Calculated transverse speed of sound, estimated Vickers hardness, volume per atom and elastic constant C13 of crystals that contain gallium

Listed below are 11 crystals that contain gallium together with their transverse speed of sound, estimated Vickers hardness, volume per atom and elastic constant C13. These values were obtained from PET-OMat-S calculations in UPET 0.3.1.

| crystal | structure | transverse speed of sound (km/s) | estimated Vickers hardness (GPa) | volume per atom (Å³) | C13 (GPa) |
|---|---|---|---|---|---|
| AlGaInAs3 | P6_3mc | 2.611 | 4.9 | 25.6 | 27.21 |
| Ga2AsP | R3m | 3.059 | 6.5 | 22.3 | 29.37 |
| Ga2InSb3 | I-4m2 | 2.054 | 3.4 | 32.1 | 30.64 |
| AlGa2In3P6 | P31m | 3.032 | 5.7 | 23.6 | 31.51 |
| GaIn2Sb2As | I-4m2 | 2.033 | 3.3 | 32.0 | 32.16 |
| AlGa2SbAs2 | I-4m2 | 2.681 | 5.1 | 25.7 | 40.40 |
| Ga4SbAs2P | P-42m | 2.759 | 5.7 | 24.5 | 40.54 |
| Ga2InP3 | I-4m2 | 3.087 | 6.1 | 22.6 | 51.30 |
| AlGa4P5 | I-4 | 3.671 | 7.5 | 20.9 | 53.13 |
| Ga8P3N5 | P3m1 | 3.550 | 9.6 | 14.8 | 65.13 |
| AlGa2P2N | I-4m2 | 3.858 | 8.6 | 17.5 | 67.74 |

The data indicate that transverse speed of sound and elastic constant C13 tend to increase together. A higher transverse speed of sound is mostly accompanied by a higher elastic constant C13. One exception is Ga2AsP, compared with GaIn2Sb2As. Although the transverse speed of sound of Ga2AsP is higher (3.059 km/s against 2.033 km/s), its elastic constant C13 (29.37 GPa) is lower than that of GaIn2Sb2As (32.16 GPa). A second exception is given by AlGa2In3P6 and AlGa2SbAs2. Of the two, the higher transverse speed of sound belongs to AlGa2In3P6 (3.032 km/s, against 2.681 km/s for AlGa2SbAs2), while its elastic constant C13 of 31.51 GPa is nonetheless lower than the 40.40 GPa of AlGa2SbAs2. At 67.74 GPa, the elastic constant C13 of AlGa2P2N is the highest in this set. That of AlGaInAs3, at 27.21 GPa, is the lowest.